The table lists density and degree of spin polarisation near the Fermi level for 6 crystals of space group P6/mmm, calculated at the PBEsol level with VASP.

| crystal | density (g/cm³) | degree of spin polarisation (%) |
|---|---|---|
| ThNi5 | 10.8 | 23.4 |
| LaFe3Si2 | 7.0 | 62.5 |
| SmRu3Si2 | 8.8 | 61.7 |
| FePb | 11.4 | 26.2 |
| SmNi2Si3 | 6.9 | 78.0 |
| GaCo | 7.8 | 66.9 |

The degree of spin polarisation near the Fermi level is highest for SmNi2Si3, at 78.0 %, and lowest for ThNi5, at 23.4 %. Where the density is higher, the degree of spin polarisation near the Fermi level is usually lower. Counter to this, the degree of spin polarisation near the Fermi level of FePb (26.2 %) is higher than that of ThNi5 (23.4 %), although FePb has the higher density (11.4 g/cm³ against 10.8 g/cm³). The mean degree of spin polarisation near the Fermi level is 67.4 % for the 3 crystals that contain silicon and 38.8 % for all others.